### Calculated values of band gap and density across crystals that contain silicon

We compute the band gap and density of 14 crystals that contain silicon with PBE+D3, using CP2K, and collect the results in the table below. Band gaps calculated with PBE+D3 are usually smaller than measured ones. The results do not establish that every crystal here can be made, and some are known only from calculations.

| crystal | structure | band gap (eV) | density (g/cm³) |
|---|---|---|---|
| Ag2SiPbO4 | Pmmm | 0.000 | 8.302 |
| Si2GeSnSe8 | Pmmm | 0.000 | 5.056 |
| SiAs2 | Pa-3 | 0.000 | 5.260 |
| BaSi6 | Cmcm | 0.000 | 3.695 |
| LaSi | Pnma | 0.000 | 5.490 |
| La2CuAgSi2 | P-6m2 | 0.000 | 6.291 |
| SiPbP2 | P3m1 | 0.227 | 4.711 |
| SiSnSe4 | P2 | 0.890 | 4.424 |
| SiPbC2 | P6_3mc | 0.951 | 7.469 |
| SiC | zinc blende | 1.417 | 3.213 |
| SiSnS4 | P2 | 1.457 | 3.074 |
| La2Si3O9 | P6_3/m | 4.561 | 4.051 |
| Si3GeO8 | C2 | 4.640 | 2.820 |
| Al2SiO5 | P-1 | 5.587 | 3.606 |

- A higher density mostly goes with a smaller band gap in this set.
- Compared with BaSi6, SiPbC2 has a higher density (7.469 g/cm³ against 3.695 g/cm³), yet a larger band gap (0.951 eV against 0.000 eV), contrary to the trend.
- Of all entries, Ag2SiPbO4 shows the highest density, at 8.302 g/cm³, while Si3GeO8 shows the lowest density, at 2.820 g/cm³.